## Exercise: change in volume per atom and distance to the site's neighbours of point defects in crystals that contain tungsten

Below are 15 point defects in crystals that contain tungsten. Their change in volume per atom and distance to the site's neighbours were computed at the PET-MAD-S 1.6 level with UPET 0.3.1.

| crystal | crystal structure | defect | change in volume (%) | mean distance to neighbours (Å) |
|---|---|---|---|---|
| NbWO4 | Cmmm | 25% N | 1.4 | 1.97 |
| WSiC2 | P3m1 | 8.33% Sc | 1.1 | 2.16 |
| TiTaWN3 | P3m1 | C-doped, cell of 24 atoms | 0.4 | 2.20 |
| W3Mo5N8 | P3m1 | 4.17% O | 0.1 | 2.23 |
| Na3WN3 | Cc | Cd-doped, cell of 28 atoms | -0.7 | 2.30 |
| WN | WC type | Ru-doped, cell of 36 atoms | 0.5 | 2.35 |
| TaWC | P3m1 | Si-doped, cell of 27 atoms | 3.0 | 2.35 |
| Ta4WC5 | R-3m | O-doped, cell of 40 atoms | 0.3 | 2.36 |
| TaW2MoP4 | Pmm2 | 25% Nb | 1.1 | 2.51 |
| Ta2WMoP4 | Amm2 | Te-doped, cell of 24 atoms | 3.1 | 2.66 |
| WMoN2 | P6_3/mmc | 25% Sn | 7.6 | 2.66 |
| W4Mo | R-3m | V-doped, cell of 35 atoms | -0.4 | 2.73 |
| NbW2Mo | P2/m | 25% Hf, +1% biaxial strain in the (001) plane | 0.4 | 2.81 |
| WMo2 | C2/m | 4.17% Pb | 1.0 | 2.83 |
| W7Mo | Pm-3 | 25% Pb | 1.2 | 2.92 |

We look for a trend between the change in volume per atom and the distance to the site's neighbours. This table shows none. For WMoN2 with 25% Sn the change in volume per atom is 7.6 %, the largest value in the table. For Cd-doped Na3WN3 it is -0.7 %, the smallest value.